Computed change in volume per atom, gap between filled and empty levels and maximum atomic spin moment of point defects in crystals that contain calcium

The change in volume per atom, gap between filled and empty levels and maximum atomic spin moment shown here for 12 point defects in crystals that contain calcium were obtained by calculation, with PBE as the method and VASP as the program.

```
crystal,crystal structure,defect,change in volume (%),gap between filled and empty levels (eV),max. spin moment of an atom (μB)
Ca2ZrHfS6,R3,"P-doped, cell of 30 atoms",0.62,0.32,0.295
CaCu2O2,I4_1/amd,12.5% N,-0.08,0.00,0.153
CaMg2S3O12,P6_3/m,"Li-doped, cell of 36 atoms",0.22,0.00,0.055
BaCaW2O8,I-4,"N-doped, cell of 24 atoms",0.94,0.68,0.481
CaHCl,P6_3/mmc,"Te-doped, cell of 24 atoms",4.05,0.00,0.307
CsCaYTe3,Cmcm,"Bi-doped, cell of 36 atoms",0.36,0.17,0.320
CaSnF6,R-3,"Ga-doped, cell of 32 atoms",-0.45,0.00,0.141
CaSiSnO5,C2/c,"Fe-doped, cell of 32 atoms",-2.48,0.90,3.132
Ca3PbF8,Pm-3m,"O-doped, cell of 24 atoms",-1.14,0.63,0.400
CaS,R-3m,"P-doped, +1.2% biaxial strain in the (111) plane, cell of 32 atoms",-0.15,0.17,0.291
BaCaF4,R-3m,"Lu-doped, cell of 24 atoms",-4.27,0.13,0.079
Ca2WMoO8,C2,12.5% N,2.72,0.59,0.470
```

The maximum atomic spin moment spans from 0.055 μB for Li-doped CaMg2S3O12 up to 3.132 μB for Fe-doped CaSiSnO5. As a rule, though not a strict one, the crystals with a larger maximum atomic spin moment are also those with a larger gap between filled and empty levels. The tendency does not always hold. For Te-doped CaHCl the maximum atomic spin moment is 0.307 μB, for Lu-doped BaCaF4 it is 0.079 μB. The gap between filled and empty levels of Te-doped CaHCl is 0.00 eV, which is smaller than the 0.13 eV of Lu-doped BaCaF4.